**A worked example: band gap and effective electron mass in crystals of space group Pm that contain sulfur**

We calculated the band gap and effective electron mass of 7 crystals of space group Pm that contain sulfur with r2SCAN, running the calculations in GPAW. The table gathers the results. The structures used here were relaxed beforehand with r2SCAN+D3(BJ), another method. The mean atomic mass is listed for convenience. It is taken from the formula, not from the calculations.

| crystal | mean atomic mass (u) | band gap (eV) | electron mass (mₑ) |
|---|---|---|---|
| Mo2SeS3 | 61 | 0.92 | 0.7 |
| Ag2C2SN2O | 39 | 2.25 | 0.7 |
| Al7GaTe3Se3S2 | 59 | 1.36 | 0.6 |
| Al8Te3Se3S2 | 56 | 1.27 | 0.6 |
| Al5Ga3Te3Se3S2 | 64 | 1.31 | 0.5 |
| Sb4Se3S3 | 82 | 1.10 | 0.4 |
| Ga8Te3Se3S2 | 78 | 1.10 | 0.2 |

There is a tendency here, though not a strict law. A higher mean atomic mass generally goes with a smaller effective electron mass. Mo2SeS3 and Al8Te3Se3S2 run against this tendency. Mo2SeS3 has the higher mean atomic mass of the two (61 u and 56 u), while its effective electron mass is larger (0.7 mₑ and 0.6 mₑ). Splitting the table helps here. Crystals that contain gallium, 3 in all, average 0.4 mₑ in effective electron mass, and the rest average 0.6 mₑ.